A computational survey of mean nearest-neighbour distance, Debye temperature and longitudinal speed of sound in crystals of space group P6_3mc

For 13 crystals of space group P6_3mc, the table lists the mean nearest-neighbour distance, Debye temperature and longitudinal speed of sound as computed with MACE-MPA-0. I ran all calculations in MACE.

| crystal | mean nearest-neighbour distance (Å) | elastic Debye temperature (K) | longitudinal speed of sound (km/s) |
|---|---|---|---|
| WSiC2 | 1.92 | 452 | 5.6 |
| TaSiC2 | 1.94 | 365 | 5.5 |
| NbSiC2 | 1.97 | 464 | 6.4 |
| MgZn2O3 | 2.00 | 442 | 6.4 |
| ZnHg3S4 | 2.45 | 185 | 3.4 |
| MgZnSe2 | 2.52 | 255 | 4.4 |
| LiZnGe | 2.61 | 244 | 3.8 |
| LuPdGe | 2.69 | 244 | 4.0 |
| La7Co3 | 2.82 | 162 | 3.0 |
| MgHgTe2 | 2.84 | 157 | 3.1 |
| BaIn2SbP | 2.91 | 198 | 3.5 |
| NdAuPb | 2.98 | 192 | 3.1 |
| SrCaMg4 | 3.33 | 304 | 4.9 |

In general, the longitudinal speed of sound is higher where the Debye temperature is higher, although the trend is not strict. Compare WSiC2 and MgZn2O3. The Debye temperature of WSiC2 is higher (452 K against 442 K), but its longitudinal speed of sound is lower (5.6 km/s against 6.4 km/s), contrary to the tendency. The 3 crystals that contain silicon have a mean Debye temperature of 427 K, against 238 K for the rest. NbSiC2 shows the highest Debye temperature in the table, 464 K, while MgHgTe2 shows the lowest, 157 K.